The table lists the densities of states near the Fermi level of 9 crystals that contain nickel, as calculated with LDA in FLEUR MaX-R8.1. Structures relaxed beforehand with r2SCAN were used. Values of the mean atomic mass derive from the formula rather than from the calculations.

```
crystal,structure,DOS within 0.2 eV of the Fermi level (states/eV per atom),mean atomic mass (u)
Ni3Au3Sn2,Pm,0.53,126
NiAg2Sn,P4/nmm,0.46,98
In3Ni2Ag,Cmmm,0.51,95
NiIrSiGe,Pmc2_1,0.33,88
NiCu5Sn2,Pmm2,0.34,77
Al4Ni2RhIr,Pmm2,0.40,65
Al3Ni2Rh,P-3m1,0.55,50
Ti6AlNi,Pm-3,1.40,47
Co2NiSi6,P-3m1,0.23,38
```

Among the crystals listed, the density of states near the Fermi level is highest for Ti6AlNi at 1.40 states/eV per atom and lowest for Co2NiSi6 at 0.23 states/eV per atom. Sorting by the mean atomic mass does not bring the density of states near the Fermi level into any recognisable order. The mean density of states near the Fermi level is 0.78 states/eV per atom for the 3 crystals that contain aluminium and 0.40 states/eV per atom for all others in the table.